This memo covers 17 point defects in crystals that contain molybdenum. Their substitution energy and distance to the site's neighbours were calculated with the unnamed code using PBE, and the results are tabulated below.

<table>
<tr><th>crystal</th><th>crystal structure</th><th>defect</th><th>substitution energy (eV)</th><th>mean distance to neighbours (Å)</th></tr>
<tr><td>TaWMoN3</td><td>R3</td><td>Pb-doped, +0.75% biaxial strain in the (0001) plane, cell of 24 atoms</td><td>3.563</td><td>2.46</td></tr>
<tr><td>TiMo7N8</td><td>P3m1</td><td>C-doped, cell of 32 atoms</td><td>0.803</td><td>2.16</td></tr>
<tr><td>WMoSi4</td><td>P2</td><td>Nb-doped, cell of 36 atoms</td><td>-0.917</td><td>2.65</td></tr>
<tr><td>Ba2CaMoO6</td><td>I4/m</td><td>La-doped, cell of 30 atoms</td><td>-0.600</td><td>2.93</td></tr>
<tr><td>Mo6SnS8</td><td>R-3</td><td>Br-doped, cell of 30 atoms</td><td>0.362</td><td>2.58</td></tr>
<tr><td>Mo3B</td><td>Cmcm</td><td>N-doped, cell of 24 atoms</td><td>1.218</td><td>2.32</td></tr>
<tr><td>NbMoN2</td><td>P3m1</td><td>Zr-doped, cell of 32 atoms</td><td>-0.669</td><td>2.30</td></tr>
<tr><td>WMoSi2Ge2</td><td>Cmmm</td><td>Al-doped, cell of 36 atoms</td><td>-0.625</td><td>2.68</td></tr>
<tr><td>Ti3Al2Mo3C4</td><td>P3m1</td><td>Nb-doped, cell of 48 atoms</td><td>-0.624</td><td>2.16</td></tr>
<tr><td>Al5Mo</td><td>R-3c</td><td>Cd-doped, cell of 36 atoms</td><td>0.901</td><td>2.86</td></tr>
<tr><td>Al10WMo</td><td>P312</td><td>Cd-doped, cell of 48 atoms</td><td>1.334</td><td>2.84</td></tr>
<tr><td>WMoN2</td><td>P3m1</td><td>C-doped, cell of 32 atoms</td><td>-0.054</td><td>2.17</td></tr>
<tr><td>W2MoN3</td><td>R32</td><td>C-doped, cell of 24 atoms</td><td>-0.516</td><td>2.18</td></tr>
<tr><td>W2MoSi6</td><td>Fmmm</td><td>Cr-doped, cell of 27 atoms</td><td>0.164</td><td>2.58</td></tr>
<tr><td>NbMo3C2N2</td><td>P3m1</td><td>P-doped, +1.2% biaxial strain in the (0001) plane, cell of 32 atoms</td><td>1.551</td><td>2.36</td></tr>
<tr><td>WMoO6</td><td>P4mm</td><td>Ta-doped, cell of 32 atoms</td><td>-1.394</td><td>1.94</td></tr>
<tr><td>Mo3B2</td><td>P4/mbm</td><td>P-doped, cell of 30 atoms</td><td>0.803</td><td>2.13</td></tr>
</table>

The distance to the site's neighbours shows no clear dependence on the substitution energy in these results. The largest distance to the site's neighbours belongs to La-doped Ba2CaMoO6 (2.93 Å) and the smallest to Ta-doped WMoO6 (1.94 Å).